Mean nearest-neighbour distance and formation energy across crystals of space group Cm that contain arsenic

We worked through 13 crystals of space group Cm that contain arsenic in VASP, computing the mean nearest-neighbour distance and formation energy of each with PBE, and the results went into the table below.

| crystal | mean nearest-neighbour distance (Å) | formation energy (eV/atom) |
|---|---|---|
| In5SbAs4 | 2.70 | −0.2090 |
| Al2In3Sb4As | 2.69 | −0.1546 |
| AlIn2Sb2As | 2.67 | −0.1617 |
| AlGaIn2Sb2As2 | 2.60 | −0.1934 |
| AlGa3Bi2As2 | 2.57 | −0.1369 |
| AlGa4Sb2As3 | 2.53 | −0.2726 |
| Ga3SbAs2 | 2.52 | −0.2566 |
| Ga4SbAs5 | 2.52 | −0.2077 |
| Al6Sb3AsP2 | 2.48 | −0.3260 |
| Ga3InAsP3 | 2.42 | −0.3456 |
| Al12Sb2AsP9 | 2.41 | −0.4958 |
| Al3GaB2AsP5 | 2.16 | −0.3113 |
| Ga5AsPN3 | 2.07 | −0.2172 |

As a tendency rather than a strict rule, the crystals with the larger mean nearest-neighbour distances also had the higher formation energies. One exception was In5SbAs4 against AlGa3Bi2As2. In5SbAs4 had the larger mean nearest-neighbour distance (2.70 Å against 2.57 Å), yet its formation energy was lower, −0.2090 eV/atom against −0.1369 eV/atom. AlGa3Bi2As2 stood out with the highest formation energy of the set, −0.1369 eV/atom, and Al12Sb2AsP9 with the lowest formation energy, −0.4958 eV/atom.